### Crystals of three elements: band gaps

This brief covers 7 crystals of three elements. The band gaps in the table come from my DSH calculations in VASP 6.6.1. The geometries come from an earlier relaxation with HSE06+D3. I took the mean atomic mass from the formula, not from the calculations.

| crystal | mean atomic mass (u) | band gap (eV) |
|---|---|---|
| CSO (R3m) | 20.02 | 8.741 |
| GaBN2 (P-6m2) | 27.14 | 3.889 |
| SeCO (R3m) | 35.66 | 7.512 |
| TeCO (R3m) | 51.87 | 5.571 |
| Ba3PbO4 (Amm2) | 85.40 | 3.400 |
| BaPbO2 (Pmc2_1) | 94.13 | 2.894 |
| BaPb3O4 (Pm) | 102.87 | 3.411 |

CSO has the largest band gap here (8.741 eV), while BaPbO2 has the smallest (2.894 eV). Crystals with a larger band gap mostly have a lower mean atomic mass, though not in every case. SeCO and GaBN2 do not fit the tendency. With 7.512 eV against 3.889 eV, SeCO has the larger band gap, while its mean atomic mass of 35.66 u is higher than the 27.14 u of GaBN2. The crystals that contain carbon, 3 in number, average 7.275 eV in band gap, while the rest average 3.398 eV.